Calculated surface energy, ionisation energy and minimum direct gap of films that contain magnesium

For 9 films that contain magnesium, this entry gives surface energy, ionisation energy and minimum direct gap as obtained from r2SCAN calculations in VASP.

| crystal | crystal structure | film | surface energy (J/m²) | ionisation energy (eV) | minimum direct gap (eV) |
|---|---|---|---|---|---|
| MgBi2O6(100) | P4_2/mnm | 9.7 Å | 1.15 | 8.2 | 0.95 |
| MgPbTeSe(11-20) | R3m | 6.4 Å | 0.50 | 4.8 | 1.02 |
| Mg2Cd2HgTeSe4(100) | C2 | 9.7 Å | 0.61 | 6.1 | 1.71 |
| MgPb2Te2Se(110) | I4mm | 6.3 Å | 0.16 | 4.7 | 1.86 |
| Mg3Zn2CdO6(10-10) | P31m | 14.9 Å | 1.31 | 6.0 | 2.07 |
| MgZn2O3(010) | Imm2 | 9.7 Å | 1.18 | 6.3 | 2.29 |
| MgZnO2(11-20) | R3m | 4.8 Å | 1.38 | 5.6 | 2.44 |
| MgSiN2(010) | Pna2_1 | 9.7 Å | 2.19 | 5.7 | 3.69 |
| MgSiO3(11-20) | R3c | 7.3 Å | 1.26 | 6.9 | 4.38 |

Between MgBi2O6(100), at 0.95 eV, and MgSiO3(11-20), at 4.38 eV, lie all other minimum direct gaps of the table. In most cases, a crystal whose minimum direct gap is larger also has a higher surface energy. MgPb2Te2Se(110) runs against this tendency: its minimum direct gap of 1.86 eV is larger than that of MgBi2O6(100) (0.95 eV), yet its surface energy, 0.16 J/m², is lower than the 1.15 J/m² of MgBi2O6(100). A further exception is MgSiO3(11-20): its minimum direct gap of 4.38 eV is larger than the 2.44 eV of MgZnO2(11-20), yet its surface energy of 1.26 J/m² is lower than that of MgZnO2(11-20) (1.38 J/m²).